Density of states near the Fermi level, shear modulus and bulk modulus in a set of crystals that contain scandium

The table gives calculated density of states near the Fermi level, shear modulus and bulk modulus for 11 crystals that contain scandium. The calculations were done in CP2K 2026.2 at the rev-vdW-DF2 level.

```
crystal            DOS within 0.2 eV of the Fermi level (states/eV per atom)  shear modulus (GPa)  bulk modulus (GPa)
ScN (rock salt)                                                          0.0                  161               205.4
Sc3InC (Pm-3m)                                                           0.1                   85               101.7
ScB2 (P6/mmm)                                                            0.3                  196               192.3
ScAl (CsCl type)                                                         0.4                   40                76.6
Sc2ZnPd (Heusler)                                                        0.6                   40                98.0
ScCu (CsCl type)                                                         0.7                   42                94.0
ScNbN2Cl2 (P-6m2)                                                        0.7                   27                57.4
ScNbBr2N2 (P-6m2)                                                        0.8                   28                56.6
ScAg (CsCl type)                                                         0.8                   30                85.7
ScZn (CsCl type)                                                         1.0                   44                77.0
ScCd (CsCl type)                                                         1.1                   33                70.7
```

Of all the crystals in the table, ScCd has the highest density of states near the Fermi level (1.1 states/eV per atom) and ScN the lowest (0.0 states/eV per atom). When we compare the density of states near the Fermi level with the bulk modulus, we see that a higher density of states near the Fermi level usually comes with a lower bulk modulus. One case that goes against this is ScZn compared with ScNbN2Cl2. With a density of states near the Fermi level of 1.0 states/eV per atom against 0.7 states/eV per atom, ScZn has the higher density of states near the Fermi level, but its bulk modulus of 77.0 GPa is higher than the 57.4 GPa of ScNbN2Cl2.